For 12 films with (100) faces we collect here the surface energy and mean nearest-neighbour distance, obtained from calculations with SevenNet-l3i5 in SevenNet.

\begin{tabular}{lrrrr}
\hline
crystal & crystal structure & film & surface energy (J/m²) & mean nearest-neighbour distance (Å) \\
\hline
AlNO4(100) & I-4 & 9.2 Å & -0.67 & 1.417 \\
HfTiO4(100) & Pmn2\_1 & 7.8 Å & 0.47 & 1.855 \\
ErTaO4(100) & I-4m2 & 4.0 Å & 0.59 & 1.965 \\
SiGeO4(100) & Pmn2\_1 & 5.5 Å & 0.72 & 1.727 \\
VMnO4(100) & Cmmm & 12.7 Å & 0.86 & 1.867 \\
SiO2(100) & rutile & 6.3 Å & 1.05 & 1.735 \\
RhO2(100) & rutile & 4.5 Å & 1.34 & 1.932 \\
ZrHfO4(100) & P2\_1 & 15.3 Å & 1.48 & 2.067 \\
YMnSi(100) & P4/nmm & 7.8 Å & 1.58 & 2.422 \\
HfTiSi2(100) & Pmn2\_1 & 5.5 Å & 1.87 & 2.556 \\
NiSi(100) & Pnma & 7.7 Å & 1.90 & 2.298 \\
TaNbN2(100) & Imm2 & 4.4 Å & 2.81 & 2.076 \\
\hline
\end{tabular}

The mean nearest-neighbour distance spans a range from 1.417 Å for AlNO4(100) to 2.556 Å for HfTiSi2(100). Crystals with a larger mean nearest-neighbour distance mostly show a higher surface energy too, even if a few do not follow this pattern.

One exception is ErTaO4(100): its mean nearest-neighbour distance of 1.965 Å is larger than that of SiO2(100) (1.735 Å), but its surface energy, 0.59 J/m², is lower than the 1.05 J/m² of SiO2(100). The pair of HfTiO4(100) and SiGeO4(100) also runs against the trend. The mean nearest-neighbour distance of HfTiO4(100) is larger, at 1.855 Å compared with 1.727 Å for SiGeO4(100), but its surface energy of 0.47 J/m² is lower than the 0.72 J/m² found for SiGeO4(100).